## Computed electron affinity, ionisation energy and band gap across films with (100) faces

The electron affinity, ionisation energy and band gap of 9 films with (100) faces were computed in SIESTA 5.4.2 at the PBEsol level and are listed here. All calculations use structures previously relaxed with HSE06.

```
crystal           crystal structure    film  electron affinity (eV)  ionisation energy (eV)  band gap (eV)
BaY2NiO5(100)                  Immm   7.5 Å                   2.703                     3.2            0.5
Sr2MgSb2(100)                Cmc2_1   4.7 Å                   2.638                     3.4            0.8
CdAg2SiTe4(100)               I-42m  12.5 Å                   4.339                     5.3            1.0
MgSn2Pb2Se5(100)               Imm2   8.3 Å                   3.341                     4.4            1.1
LaZnPO(100)                  P4/nmm  12.0 Å                   2.583                     3.8            1.2
Ag2SiSe3(100)                Cmc2_1  12.0 Å                   4.084                     5.3            1.2
InAg2BS4(100)                   I-4   5.5 Å                   4.029                     5.3            1.3
Zn3Hg2Se5(100)                 Imm2   8.2 Å                   4.254                     5.7            1.4
GaAg2BS4(100)                   I-4   5.5 Å                   3.579                     5.2            1.7
```

In most pairs, the crystal with the higher ionisation energy also has the larger electron affinity. The tendency fails for LaZnPO(100) and BaY2NiO5(100). Although LaZnPO(100) has the higher ionisation energy, 3.8 eV against 3.2 eV, its electron affinity of 2.583 eV is smaller than the 2.703 eV of BaY2NiO5(100).